Computed volume per atom, density and lattice parameter c for crystals of space group R-3m that contain sulfur

The table lists volume per atom, density and lattice parameter c for 6 crystals of space group R-3m that contain sulfur, calculated with LDA in the unnamed plane-wave code.

```
crystal,volume per atom (Å³),density (g/cm³),c (Å)
GaS,20.631,4.10,22.730
Ge2SeS3,19.322,4.59,16.568
Ge3SnSe2S6,20.285,4.69,17.403
Sn2SeS3,23.194,4.92,17.674
MnNiS2,13.138,5.62,16.368
HgPbS2,22.134,8.85,19.165
```

As a rule, the lattice parameter c is larger in crystals whose volume per atom is larger. Sn2SeS3 and GaS break the pattern. Volume per atom: 23.194 Å³ for Sn2SeS3, 20.631 Å³ for GaS. Lattice parameter c: 17.674 Å for Sn2SeS3, 22.730 Å for GaS, so the lattice parameter c of Sn2SeS3 is smaller. GaS and Ge3SnSe2S6 have nearly the same volume per atom (20.631 Å³, 20.285 Å³) but clearly different lattice parameter c (22.730 Å, 17.403 Å).